### Results for crystals that contain selenium: elastic constant C33 and longitudinal speed of sound

For 13 crystals that contain selenium, I calculated the elastic constant C33 and longitudinal speed of sound with SevenNet-0+D3(BJ), using SevenNet. The values are collected below.

```
crystal             C33 (GPa)  longitudinal speed of sound (km/s)
CdSe (wurtzite)         74.36                                 3.5
Cd4TeSeS2 (P3m1)        76.05                                 3.5
MgCdSe2 (R3m)           70.24                                 3.9
Sr2NiSeO6 (I4/m)       205.15                                 6.0
Be4CdSe5 (I-4m2)        99.09                                 4.6
ZnSe (wurtzite)        110.40                                 4.2
ZrHf3Se8 (P-42m)       148.42                                 4.0
Li3PSe4 (I-42m)         25.82                                 3.1
Mg2GaAgSe4 (I-42m)      58.82                                 3.9
Mg2Zn3Cd2Se7 (R3m)      92.01                                 3.9
Sb2As2Te5Se (R3m)       66.19                                 3.0
K3NaSe2O8 (P-3m1)       79.19                                 4.3
Zn4TeSeS2 (P3m1)       110.57                                 4.3
```

- Crystals with a higher elastic constant C33 tend to have a higher longitudinal speed of sound as well, although the trend is not strict.
- One departure from the trend: ZrHf3Se8 has a higher elastic constant C33 than Be4CdSe5 (148.42 GPa versus 99.09 GPa), while its longitudinal speed of sound is lower (4.0 km/s versus 4.6 km/s).
- At the upper end of the elastic constant C33 values is Sr2NiSeO6 with 205.15 GPa. At the lower end is Li3PSe4 with 25.82 GPa.